I've put the volume per atom, density and formation energy of 11 crystals of space group R-3m that contain carbon into the table below. The figures come from PBE calculations run in VASP 6.6.1. I worked out the mean atomic mass from each formula, so it isn't a product of the calculations.

| crystal | volume per atom (Å³) | density (g/cm³) | mean atomic mass (u) | formation energy (eV/atom) |
|---|---|---|---|---|
| B4C3 | 6.356 | 2.96 | 11 | 0.229 |
| Mn3Co3C8 | 9.141 | 5.68 | 31 | 1.036 |
| Ti3VC2N2 | 9.575 | 5.35 | 31 | -1.233 |
| Ti4C3N | 10.035 | 5.00 | 30 | -1.126 |
| Ti4MoC5 | 10.204 | 5.65 | 35 | -0.737 |
| Ti3NbC4 | 10.467 | 5.64 | 36 | -0.841 |
| TiNb4C2N3 | 10.778 | 7.48 | 49 | -0.927 |
| TaNb3C2N2 | 11.025 | 9.63 | 64 | -0.824 |
| ZrWC2 | 11.561 | 10.74 | 75 | -0.469 |
| Zr2Hf2C3N | 12.596 | 9.71 | 74 | -1.211 |
| Hf2AsC | 15.956 | 11.55 | 111 | -0.951 |

The volume per atom is largest for Hf2AsC, at 15.956 Å³, and smallest for B4C3, at 6.356 Å³. On the whole, crystals with a larger volume per atom also have a higher mean atomic mass, though not without exceptions. There are exceptions, such as Ti4C3N compared with Mn3Co3C8. The volume per atom is larger for Ti4C3N, at 10.035 Å³ rather than 9.141 Å³, and yet the mean atomic mass is lower, at 30 u rather than 31 u.